# Mean nearest-neighbour distance and formation energy of crystals that contain tin

Let's look at 13 crystals that contain tin. We use SIESTA with LDA to calculate their mean nearest-neighbour distance and formation energy, and the table sums them up. The formula alone fixes the mean atomic mass, so that column needs no calculation.

```
crystal      structure  mean nearest-neighbour distance (Å)  mean atomic mass (u)  formation energy (eV/atom)
Na2MgSnSe3S         Cm                                 2.54                    57                      −0.909
InNi3Sn2        P6/mmm                                 2.57                    88                      −0.207
TaW2SnS8          Pmm2                                 2.44                    77                      −0.832
TiSnSe4         P2_1/m                                 2.59                    80                      −0.738
BaSnSO6          F-43m                                 1.86                    43                      −1.699
HgSnTeSe           R3m                                 2.92                   131                      −0.285
SnBiSbSe4          R3m                                 2.85                   109                      −0.365
PbSnS2            R-3m                                 2.89                    98                      −0.626
SnPb2O4             P1                                 2.13                    85                      −1.446
LiAg2Sn        Heusler                                 2.81                    85                      −0.263
NbWSn2S8          P3m1                                 2.51                    64                      −0.674
SnTe2            Fd-3m                                 2.98                   125                      −0.102
Ti2Sn         P6_3/mmc                                 2.72                    71                      −0.399
```

The mean nearest-neighbour distance runs from 1.86 Å for BaSnSO6 up to 2.98 Å for SnTe2. The table shows a clear tendency. Crystals whose mean nearest-neighbour distance is larger mostly have a formation energy that is higher too. PbSnS2 breaks this: its mean nearest-neighbour distance is 2.89 Å against 2.57 Å for InNi3Sn2, so it has the larger mean nearest-neighbour distance, yet its formation energy of −0.626 eV/atom is lower than the −0.207 eV/atom of InNi3Sn2. Na2MgSnSe3S and InNi3Sn2 have almost the same mean nearest-neighbour distance, 2.54 Å and 2.57 Å, but their formation energy differs clearly: −0.909 eV/atom against −0.207 eV/atom.